Values: distance to the site's neighbours, maximum gap near the Fermi level and change in volume per atom of 16 chlorine-doped crystals, obtained from PBE+D3(BJ) calculations run in the unnamed plane-wave code.

| crystal | crystal structure | defect | mean distance to neighbours (Å) | max. gap near the Fermi level (eV) | change in volume (%) |
|---|---|---|---|---|---|
| W4Te3Se5 | Cm | Cl-doped, cell of 24 atoms | 2.5033 | 0.56 | -0.5 |
| WMo3SeS7 | P3m1 | Cl-doped, cell of 48 atoms | 2.5086 | 0.56 | -0.3 |
| ZnSn3O4 | Pmm2 | Cl-doped, cell of 32 atoms | 2.3427 | 0.27 | 5.2 |
| ZrHfS4 | P2/m | Cl-doped, +2% biaxial strain in the (100) plane, cell of 24 atoms | 2.7266 | 1.01 | 0.5 |
| Bi2Sb2Te5S | Pm | Cl-doped, cell of 40 atoms | 2.9939 | 0.26 | 0.6 |
| ZrHfSe2S2 | P3m1 | Cl-doped, cell of 24 atoms | 2.6640 | 0.28 | -0.3 |
| W4SeS7 | P3m1 | Cl-doped, cell of 48 atoms | 2.5101 | 0.35 | -0.3 |
| SnSeS | P-3m1 | Cl-doped, −0.8% biaxial strain in the (0001) plane, cell of 24 atoms | 2.7676 | 0.52 | 0.5 |
| WTeS | R3m | Cl-doped, cell of 36 atoms | 2.5080 | 0.52 | 0.1 |
| WTeSe | P6_3mc | Cl-doped, cell of 24 atoms | 2.5036 | 0.62 | -0.9 |
| WMoSe2S2 | P3m1 | Cl-doped, −1.5% biaxial strain in the (0001) plane, cell of 24 atoms | 2.4825 | 0.55 | 0.2 |
| Sn4Se3S5 | Cm | Cl-doped, cell of 24 atoms | 2.7816 | 0.62 | 0.8 |
| WS2 | P6_3/mmc | Cl-doped, +2.4% biaxial strain in the (0001) plane, cell of 24 atoms | 2.5390 | 0.51 | 0.1 |
| Ga2TeSe | R3m | Cl-doped, −0.5% biaxial strain in the (0001) plane, cell of 28 atoms | 2.6153 | 0.41 | -0.1 |
| WSe2 | P6_3/mmc | Cl-doped, −0.5% biaxial strain in the (0001) plane, cell of 24 atoms | 2.4992 | 0.69 | -0.3 |
| WMo3Se3S5 | Pm | Cl-doped, cell of 24 atoms | 2.5263 | 0.47 | -0.5 |

These data show no clear trend of change in volume per atom with maximum gap near the Fermi level.